Calculated Poisson's ratio and longitudinal speed of sound for crystals that contain tin

Listed here are 11 crystals that contain tin together with their Poisson's ratio and longitudinal speed of sound. The values come from r2SCAN calculations run in the unnamed code.

| crystal | structure | Poisson's ratio | longitudinal speed of sound (km/s) |
|---|---|---|---|
| SiGe2Sn | Cm | 0.2134 | 5.20 |
| Ge7Sn | Pmn2_1 | 0.2138 | 4.83 |
| Si7Sn | P-43m | 0.2204 | 7.43 |
| Si6GeSn5 | P31m | 0.2266 | 5.31 |
| SiSn | Imm2 | 0.2343 | 5.09 |
| Ge3Sn5 | P-43m | 0.2413 | 4.10 |
| CoIr2Sn3 | Cmmm | 0.2826 | 4.83 |
| CsSnI3 | cubic perovskite | 0.2856 | 2.60 |
| CdSnAsP | Cc | 0.2940 | 4.34 |
| ZnAg2SnS4 | I-42m | 0.3677 | 4.24 |
| YSn3 | Cu3Au type | 0.3707 | 3.48 |

On the whole, the longitudinal speed of sound and the Poisson's ratio move in opposite directions: a higher longitudinal speed of sound mostly goes with a lower Poisson's ratio. For Si7Sn and SiGe2Sn, the relation is reversed. The longitudinal speed of sound of Si7Sn is higher (7.43 km/s against 5.20 km/s), but its Poisson's ratio is higher (0.2204 against 0.2134).

The Poisson's ratio is highest for YSn3 and lowest for SiGe2Sn, with values of 0.3707 and 0.2134. On average, the Poisson's ratio is 0.2237 for the 4 crystals that contain silicon, and 0.2937 for the rest.